A survey of crystals that contain indium: computed density of states near the Fermi level, density and volume per atom

Calculations with VASP 6.6.1 at the PBEsol level supply the density of states near the Fermi level, density and volume per atom of the 20 crystals that contain indium assembled in the table. Only the mean atomic mass is independent of the calculations, being determined by the formula alone.

| crystal | DOS within 0.2 eV of the Fermi level (states/eV per atom) | density (g/cm³) | mean atomic mass (u) | volume per atom (Å³) |
|---|---|---|---|---|
| RbInPbP2 (P-4m2) | 0.33 | 4.344 | 93.89 | 35.9 |
| CaAl2In2 (Imm2) | 0.29 | 4.494 | 64.74 | 23.9 |
| In2GeS4 (I-4m2) | 0.17 | 4.857 | 61.50 | 21.0 |
| La2Al3In (Pmm2) | 0.53 | 5.394 | 78.93 | 24.3 |
| Ga2InAs2N (P3m1) | 0.13 | 5.682 | 69.69 | 20.4 |
| In5As4N (R3m) | 0.10 | 5.777 | 88.78 | 25.5 |
| GaInSe3 (R32) | 0.13 | 5.989 | 84.29 | 23.4 |
| InFe2AgTe4 (I-42m) | 0.89 | 6.092 | 105.60 | 28.8 |
| InBSbAs (P3m1) | 0.41 | 6.323 | 80.58 | 21.2 |
| GaInTe2H2 (Pmm2) | 0.27 | 6.468 | 73.63 | 18.9 |
| AlInB2Sb4 (P222) | 0.38 | 6.556 | 81.31 | 20.6 |
| InAgB2C2 (P-3m1) | 0.19 | 6.775 | 44.72 | 11.0 |
| InTe (rock salt) | 0.45 | 6.885 | 121.21 | 29.2 |
| InAuTe2 (P3m1) | 0.24 | 7.165 | 141.75 | 32.9 |
| TaInS2 (P6_3/mmc) | 0.36 | 7.342 | 89.97 | 20.3 |
| InPbSe2 (P4/mmm) | 0.32 | 7.469 | 119.99 | 26.7 |
| InCd3 (Immm) | 0.32 | 8.319 | 113.01 | 22.6 |
| HfIn (Pnma) | 0.60 | 11.127 | 146.66 | 21.9 |
| InPd2Bi (Pmn2_1) | 0.43 | 11.428 | 134.16 | 19.5 |
| InHg2 (I4/mmm) | 0.35 | 11.788 | 172.00 | 24.2 |

The highest density in the set belongs to InHg2 (11.788 g/cm³), and the lowest to RbInPbP2 (4.344 g/cm³). The data suggest that the mean atomic mass is generally higher in crystals whose density is higher. One departure from the trend concerns InAgB2C2 and RbInPbP2. Although the density of InAgB2C2 is higher, at 6.775 g/cm³ compared with 4.344 g/cm³, its mean atomic mass is lower, 44.72 u against 93.89 u. The heavier atoms of RbInPbP2 are more than offset by the larger space each occupies, 35.9 Å³ compared with 11.0 Å³ for InAgB2C2, and this is why RbInPbP2 is the less dense of the two. A similar density does not guarantee a similar mean atomic mass: InAgB2C2 and InTe, with 6.775 g/cm³ and 6.885 g/cm³, have mean atomic masses of 44.72 u and 121.21 u.